Data set: crystals that contain caesium and their band gap and formation energy

The band gap and formation energy of 13 crystals that contain caesium are given below. These values come from calculations with PBEsol in SIESTA.

```
crystal	band gap (eV)	formation energy (eV/atom)
CsClO4 (F-43m)	5.3	-0.70
CsRbNaYCl6 (F-43m)	5.0	-2.36
CsNaICl (P4/mmm)	3.4	-1.74
Cs3NbO8 (I-42m)	2.7	-1.63
CsRbHfI6 (F-43m)	1.9	-1.58
Cs2TiBr3Cl3 (R3m)	1.6	-1.97
CsRbInAgF6 (F-43m)	1.6	-2.56
Cs2InCuCl6 (P-3m1)	1.1	-1.57
CsRbInAgCl6 (F-43m)	0.8	-1.65
Cs4NiPtH4 (P4/mmm)	0.2	-0.20
CsRbSnI6 (F-43m)	0.0	-1.24
Cs2TlAgCl6 (P4/mmm)	0.0	-1.42
CsAgF3 (I4/mcm)	0.0	-2.00
```

We look for a trend between the formation energy and the band gap. This table shows none. Look at the column for the formation energy. Its largest entry, -0.20 eV/atom, is that of Cs4NiPtH4. Its smallest entry, -2.56 eV/atom, is that of CsRbInAgF6. The band gaps here come from PBEsol. Such band gaps are usually smaller than measured ones.